Effective electron mass, volume per atom and formation energy of crystals that contain lanthanum

The table below lists the effective electron mass, volume per atom and formation energy of 9 crystals that contain lanthanum, all calculated with PBEsol in VASP.

| crystal | structure | electron mass (mₑ) | volume per atom (Å³) | formation energy (eV/atom) |
|---|---|---|---|---|
| LaYAu2O4 | P-3m1 | 0.5 | 17.58 | −2.24 |
| LaIn2SbO6 | R32 | 0.6 | 13.74 | −1.91 |
| La2MgSiO6 | P4/mmm | 0.5 | 10.91 | −3.18 |
| La4ZrHf2O12 | R-3 | 2.2 | 13.40 | −3.61 |
| La2YScO6 | P-3m1 | 0.5 | 15.83 | −3.23 |
| LaAuS2 | Pnnm | 0.3 | 24.46 | −1.39 |
| La4Zr2SiO12 | R-3 | 2.3 | 12.46 | −3.44 |
| CsLaSn2O6 | I-42m | 0.3 | 13.92 | −2.09 |
| La2ZrZnO6 | R-3 | 1.8 | 13.10 | −3.11 |

The formation energy is highest for LaAuS2, at −1.39 eV/atom, and lowest for La4ZrHf2O12, at −3.61 eV/atom. There is a general tendency in the table for the effective electron mass to decrease as the formation energy increases. You can see an exception in LaIn2SbO6 and LaYAu2O4: LaIn2SbO6 has the higher formation energy of the two, −1.91 eV/atom compared with −2.24 eV/atom, and still its effective electron mass (0.6 mₑ) is larger than that of LaYAu2O4 (0.5 mₑ). If we split the table into the 3 crystals that contain zirconium and the remaining ones, the mean formation energy is −3.39 eV/atom for the first group and −2.34 eV/atom for the second. The calculations cannot tell us whether each of these crystals can be made, and a few of them exist only on paper.